Here we compare 14 crystals that contain nitrogen. For each one the table gives the density, formation energy, Fermi velocity and mean nearest-neighbour distance. The values come from PBE+D3(BJ) calculations in VASP 6.6.1.

```
crystal    structure  density (g/cm³)  formation energy (eV/atom)  mean Fermi velocity (×10⁵ m/s)  mean nearest-neighbour distance (Å)
B2SbN           Cmm2            4.394                        0.64                            6.53                                1.632
GaSbAsN          R3m            6.026                        0.18                            5.83                                2.306
InBSbN            Cm            5.972                        0.39                            6.55                                1.791
SbAsPN          P3m1            4.957                        0.63                            5.28                                2.293
Mo2N            R-3m            9.652                       -0.33                            4.09                                2.135
MoN      zinc blende            7.418                       -0.12                            3.94                                2.000
AlCuBrN          R3m            4.634                        0.05                            3.17                                2.050
AlSbPN          P3m1            4.314                       -0.17                            5.40                                2.210
HgSiN2         P-6m2            7.300                        1.17                            4.02                                1.980
CuBiNF          P3m1            8.232                       -0.16                            4.08                                2.058
MoN          WC type            9.150                       -0.44                            6.30                                2.172
InBBiN            Cm            7.642                        0.39                            6.80                                1.836
InBPN             Cm            4.411                        0.28                            4.82                                1.700
InBAsN            Cm            5.217                        0.40                            4.88                                1.735
```

InBBiN has the highest Fermi velocity in the table, at 6.80 ×10⁵ m/s. AlCuBrN has the lowest, at 3.17 ×10⁵ m/s. In this table the formation energy and the Fermi velocity show no clear relation.